## Calculated band gaps for crystals of space group R-3m that contain oxygen

For 19 crystals of space group R-3m that contain oxygen, the table reports the band gaps, computed at the HSE06@PBE level in GPAW 26.7.0. All calculations start from structures previously relaxed with r2SCAN. The mean atomic mass is determined by the formula and is therefore independent of the method used.

| crystal | mean atomic mass (u) | band gap (eV) |
|---|---|---|
| SrCa2P2O8 | 27.52 | 7.490 |
| YOF | 41.30 | 6.786 |
| LaOF | 57.97 | 6.499 |
| Sr3Nb2O8 | 44.36 | 5.827 |
| Sr3Ta2O8 | 57.90 | 5.729 |
| Ba2ZnB2O6 | 41.60 | 5.553 |
| ZrHfO4 | 55.62 | 5.480 |
| La3YZr4O14 | 49.75 | 5.471 |
| LaY3Zr4O14 | 45.20 | 4.891 |
| SnSiO4 | 35.13 | 4.727 |
| BiOF | 81.33 | 4.212 |
| SrHgO2 | 80.05 | 3.886 |
| LiRhO2 | 35.46 | 3.250 |
| NaRhO2 | 39.47 | 3.091 |
| Zn2GaIn3O8 | 48.07 | 2.991 |
| Ca2HgB2O6 | 36.21 | 2.974 |
| Sn2SeO3 | 60.73 | 2.629 |
| GaIn3Cd2O8 | 54.79 | 2.462 |
| KBiO2 | 70.02 | 1.844 |

The band gap does not follow the mean atomic mass in any evident way within this set. Within the table, the band gap is largest for SrCa2P2O8, at 7.490 eV, and smallest for KBiO2, at 1.844 eV.